Calculated band gap, onset of strong absorption and extinction coefficient at 193 nm for crystals that contain oxygen

The values in the following table are band gap, onset of strong absorption and extinction coefficient at 193 nm for 6 crystals that contain oxygen, all computed with HSE06 in VASP.

```json
[
  {"crystal": "TiGeO3", "structure": "cubic perovskite", "band gap (eV)": 3.175, "onset of absorption above 10 per μm (eV)": 4.160, "extinction coefficient at 193 nm": 2.310},
  {"crystal": "MgSiO3", "structure": "Cmcm", "band gap (eV)": 7.088, "onset of absorption above 10 per μm (eV)": 8.447, "extinction coefficient at 193 nm": 0.000},
  {"crystal": "Be4SO3", "structure": "Imma", "band gap (eV)": 5.526, "onset of absorption above 10 per μm (eV)": 7.733, "extinction coefficient at 193 nm": 0.027},
  {"crystal": "W3MoO12", "structure": "I4mm", "band gap (eV)": 1.462, "onset of absorption above 10 per μm (eV)": 2.658, "extinction coefficient at 193 nm": 1.351},
  {"crystal": "TiGeO4", "structure": "I-4", "band gap (eV)": 6.215, "onset of absorption above 10 per μm (eV)": 6.432, "extinction coefficient at 193 nm": 0.123},
  {"crystal": "Mg4ZnHgO6", "structure": "P-3m1", "band gap (eV)": 2.604, "onset of absorption above 10 per μm (eV)": 3.545, "extinction coefficient at 193 nm": 0.393}
]
```

Of all entries, MgSiO3 shows the largest band gap (7.088 eV) and W3MoO12 the smallest (1.462 eV). On the whole, the onset of strong absorption rises with the band gap: where the band gap is larger, the onset of strong absorption is mostly higher too. The tendency does not hold for TiGeO4 and Be4SO3. Although TiGeO4 has the larger band gap, 6.215 eV compared with 5.526 eV, its onset of strong absorption of 6.432 eV is lower than the 7.733 eV of Be4SO3.